### Density of states near the Fermi level, volume per atom and density in crystals of space group C2/m that contain tellurium

For 6 crystals of space group C2/m that contain tellurium, we calculated the density of states near the Fermi level, volume per atom and density with PBEsol, using Quantum ESPRESSO 7.5. The results are collected in the table that follows. The mean atomic mass in the table is not a result of the calculations. It follows directly from the chemical formula.

```
crystal    DOS within 0.2 eV of the Fermi level (states/eV per atom)  mean atomic mass (u)  volume per atom (Å³)  density (g/cm³)
Hg2Pb3Te5                                                        0.3                166.08                30.667              9.0
LiCuAgTe2                                                        0.4                 86.71                25.445              5.7
IrTe2                                                            0.2                149.14                23.787             10.4
V3Te4                                                            0.8                 94.75                21.209              7.4
Ni3Te4                                                           0.6                 98.07                19.811              8.2
V2TeSe                                                           1.1                 77.11                18.008              7.1
```

Of all the crystals in the table, Hg2Pb3Te5 has the largest volume per atom, at 30.667 Å³, and V2TeSe has the smallest, at 18.008 Å³. Crystals with a larger volume per atom tend to have a lower density of states near the Fermi level. The tendency does not hold everywhere. Compared with IrTe2, Hg2Pb3Te5 has a larger volume per atom (30.667 Å³ against 23.787 Å³) but a higher density of states near the Fermi level (0.3 states/eV per atom against 0.2 states/eV per atom).